Listed below are 13 films that contain mercury together with their mean nearest-neighbour distance and surface energy, as calculated with PET-OMat-S using UPET.

```
crystal           crystal structure    film  mean nearest-neighbour distance (Å)  surface energy (J/m²)
Cd4HgSe4S(11-20)                R3m   4.3 Å                               2.5724                   0.19
Ti2HgSn(110)                   Pmmm   4.8 Å                               2.7581                   0.93
MgHg2(110)                   I4/mmm   8.3 Å                               2.9599                   0.26
InHg(11-20)                    R-3m   7.4 Å                               3.1080                   0.29
HgTe(110)               zinc blende  11.8 Å                               2.8365                   0.10
MgZn2HgS4(11-20)               P3m1   7.8 Å                               2.3592                   0.31
ZnHg2Te3(010)                  Imm2  13.8 Å                               2.7353                   0.11
ZnHgS2(11-20)                  P3m1   7.9 Å                               2.3626                   0.17
Zn3HgS4(010)                     Cm   9.8 Å                               2.3419                   0.26
CdHgTeS(11-20)                  R3m   8.9 Å                               2.6131                   0.12
HgCdSe2(11-20)                 P3m1   4.4 Å                               2.6031                   0.14
Zn3Hg2S5(11-20)                 R3m   3.9 Å                               2.3316                   0.17
HgSnN2(11-20)                  P3m1   7.1 Å                               2.0842                   0.66
```

Here the mean nearest-neighbour distance varies without clear regard to the surface energy. Among these crystals, InHg(11-20) has the largest mean nearest-neighbour distance, at 3.1080 Å, and HgSnN2(11-20) the smallest, at 2.0842 Å.